### Calculated volume per atom and maximum atomic spin moment of crystals that contain sulfur

In the table, 11 crystals that contain sulfur are given with their volume per atom and maximum atomic spin moment, which were obtained from rev-vdW-DF2 calculations in VASP 6.6.1. No calculation is needed for the mean atomic mass, which is given by the formula.

| crystal | structure | mean atomic mass (u) | volume per atom (Å³) | max. spin moment of an atom (μB) |
|---|---|---|---|---|
| MnS | rock salt | 43 | 15.8 | 3.92 |
| VS2 | P6_3/mmc | 38 | 17.0 | 0.70 |
| MnSnS3 | R3m | 54 | 20.1 | 2.84 |
| Cr2SCl2O | Pmm2 | 37 | 18.1 | 2.96 |
| V2TeS3 | P3m1 | 54 | 18.9 | 0.75 |
| TaVW2S8 | Imm2 | 71 | 18.1 | 0.73 |
| MnTeS | P-6m2 | 72 | 19.3 | 1.72 |
| TiMoTe2S2 | P-6m2 | 77 | 21.5 | 0.17 |
| FeS | P-62c | 44 | 12.7 | 0.66 |
| PdReSe2S2 | P3m1 | 86 | 19.8 | 0.74 |
| ReGeSe2S2 | P3m1 | 80 | 20.3 | 0.66 |

The volume per atom of TiMoTe2S2, 21.5 Å³, is the largest value in the table. At the other end, 12.7 Å³ is obtained for FeS. When the crystals are compared by volume per atom, those with the larger values are mostly found to have a higher mean atomic mass too. An exception is found for Cr2SCl2O and FeS: the volume per atom of Cr2SCl2O is larger (18.1 Å³ against 12.7 Å³), yet its mean atomic mass is lower (37 u against 44 u).